## Volume per atom and maximum atomic spin moment for a set of crystals that contain antimony

For 13 crystals that contain antimony, the volume per atom and maximum atomic spin moment were calculated with PBEsol, using VASP, and are collected in the table below.

| crystal | structure | volume per atom (Å³) | max. spin moment of an atom (μB) |
|---|---|---|---|
| Li4Fe4SbAsP2 | I4mm | 14.2 | 0.237 |
| MnNi2Sb | Heusler | 13.3 | 3.478 |
| TmNiSb | half-Heusler | 20.5 | 1.495 |
| Mn3Cu3BiSb2 | P3m1 | 18.4 | 3.921 |
| VMnSbAs | P3m1 | 17.0 | 2.742 |
| FeSb3 | Im-3 | 23.1 | 0.904 |
| Co3Ag3Sb2 | P4mm | 15.6 | 1.561 |
| Fe2SbTe | P-6m2 | 16.8 | 1.226 |
| CeAuSb2 | P4/nmm | 23.8 | 0.465 |
| MnNiSb | I-4m2 | 16.5 | 3.630 |
| MnSbO3 | R3m | 12.5 | 3.650 |
| CrSb2 | I4/mcm | 19.4 | 1.983 |
| EuSnSb2 | P3m1 | 40.6 | 6.525 |

The volume per atom does not rise or fall with the maximum atomic spin moment in any consistent manner here. The maximum atomic spin moment ranges from 0.237 μB for Li4Fe4SbAsP2 to 6.525 μB for EuSnSb2.